## Table of outward shift of the neighbours and maximum gap near the Fermi level for point defects in crystals that contain selenium

For 13 point defects in crystals that contain selenium, outward shift of the neighbours and maximum gap near the Fermi level were calculated with PBE+D3 using CP2K and are tabulated below.

| crystal | crystal structure | defect | mean outward shift of neighbours (Å) | max. gap near the Fermi level (eV) |
|---|---|---|---|---|
| Sn4SeS7 | Pm | S vacancy (site 7 of 7), cell of 23 atoms | 0.028 | 0.32 |
| Sn4Se3S5 | Pm | Se-on-Sn antisite (site 3 of 4), cell of 24 atoms | -0.029 | 0.68 |
| Te2Se7 | P1 | Se vacancy (site 5 of 7), cell of 35 atoms | -0.060 | 0.46 |
| SiSnSe2S2 | Pm | S vacancy (next to 2 Si and 1 Sn), cell of 23 atoms | -0.092 | 0.33 |
| Cd2TeSe | P-4m2 | Se vacancy, cell of 31 atoms | -0.097 | 1.13 |
| SnSeS | P2_1/m | S-on-Sn antisite, cell of 24 atoms | -0.100 | 0.71 |
| Sb2TeSe2 | R3m | Te vacancy, +3% biaxial strain in the (0001) plane, cell of 34 atoms | -0.105 | 0.25 |
| Al4TeSe2S | P3m1 | S vacancy, cell of 31 atoms | -0.133 | 0.42 |
| Al2SeS | P-6m2 | S vacancy, +1.5% biaxial strain in the (0001) plane, cell of 31 atoms | -0.141 | 0.65 |
| Al4Se3S | P3m1 | Se vacancy (site 3 of 3), cell of 31 atoms | -0.226 | 0.71 |
| InSb3Te3Se3 | P1 | Te vacancy (next to 2 In and 1 Sb), cell of 29 atoms | -0.292 | 0.20 |
| Zn3CdSe2S2 | P3m1 | Cd vacancy, cell of 31 atoms | -0.307 | 1.16 |
| Hg2TeSe | R3m | Te vacancy, cell of 27 atoms | -0.498 | 0.30 |

No clear link between maximum gap near the Fermi level and outward shift of the neighbours appears in these data. The Cd vacancy in Zn3CdSe2S2 has the largest maximum gap near the Fermi level (1.16 eV), the Te vacancy in InSb3Te3Se3 the smallest maximum gap near the Fermi level (0.20 eV).